What follows are the calculated volumes per atom of 8 crystals with the zinc-blende structure. The method was optB88-vdW, and the program was CP2K 2026.2. The mean atomic mass needs no simulation. Each formula determines it.

| crystal | mean atomic mass (u) | volume per atom (Å³) |
|---|---|---|
| GaBi | 139.4 | 34.06 |
| GaSb | 95.7 | 30.54 |
| GaAs | 72.3 | 24.11 |
| PdGe | 89.5 | 22.77 |
| GaP | 50.3 | 21.06 |
| BAs | 42.9 | 14.10 |
| TiC | 29.9 | 13.21 |
| GaN | 41.9 | 11.91 |

At the top of the volume per atom scale sits GaBi, with 34.06 Å³. At the bottom sits GaN, with 11.91 Å³. The mean atomic mass and the volume per atom mostly move together. A higher mean atomic mass usually comes with a larger volume per atom. The tendency does not hold for PdGe and GaAs. Of the two, PdGe has the higher mean atomic mass, at 89.5 u compared with 72.3 u. But its volume per atom of 22.77 Å³ is smaller than the 24.11 Å³ of GaAs.